## Table of band gap, electron affinity and ionisation energy for films with (100) faces

For 16 films with (100) faces, I calculated the band gap, electron affinity and ionisation energy with HSE06@PBE in GPAW, and the results are in the table below. The crystal structures were relaxed with PBE before these calculations.

| crystal | crystal structure | film | band gap (eV) | electron affinity (eV) | ionisation energy (eV) |
|---|---|---|---|---|---|
| ZrO2(100) | Pca2_1 | 8.0 Å | 5.6 | 2.773 | 8.4 |
| In2Se3(100) | Imm2 | 8.3 Å | 2.4 | 4.207 | 6.6 |
| Cd3TeSeS(100) | Imm2 | 4.4 Å | 2.3 | 3.553 | 5.9 |
| Nb2O5(100) | C2/m | 19.4 Å | 3.4 | 3.682 | 7.1 |
| GaInAsP(100) | Pmn2_1 | 6.2 Å | 1.1 | 4.398 | 5.5 |
| Al10Ga5As9P6(100) | – | 10 Å, P at the surface | 1.6 | 4.175 | 5.7 |
| Li3Be5Ag2As5(100) | – | 9 Å, Ag at the surface | 1.0 | 3.790 | 4.8 |
| Ga5AsP4(100) | Imm2 | 7.9 Å | 1.9 | 3.798 | 5.7 |
| GeO2(100) | rutile | 15.6 Å | 3.3 | 6.332 | 9.6 |
| LiGeBO4(100) | I-4 | 4.6 Å | 5.6 | 2.700 | 8.3 |
| GeSnO4(100) | Cmmm | 13.1 Å | 2.1 | 7.220 | 9.3 |
| Mg4ZnS5(100) | C2/m | 10.6 Å | 2.3 | 3.403 | 5.7 |
| ZrHfO4(100) | I-4m2 | 6.0 Å | 5.6 | 2.120 | 7.7 |
| Ga2InAsP2(100) | Imm2 | 8.1 Å | 1.9 | 3.592 | 5.5 |
| Mg2ZnO3(100) | C2/m | 12.8 Å | 4.1 | 2.426 | 6.6 |
| GaAlAs2(100) | P-4m2 | 10.2 Å | 1.4 | 4.080 | 5.5 |

Crystals with a larger band gap mostly have a higher ionisation energy as well, though not in every case. Compare Mg2ZnO3(100) with GeSnO4(100). The band gap of Mg2ZnO3(100) is larger (4.1 eV against 2.1 eV), and still its ionisation energy of 6.6 eV is lower than that of GeSnO4(100), which is 9.3 eV. A mean band gap of 4.2 eV holds for the 7 crystals that contain oxygen, compared with 1.8 eV for the others.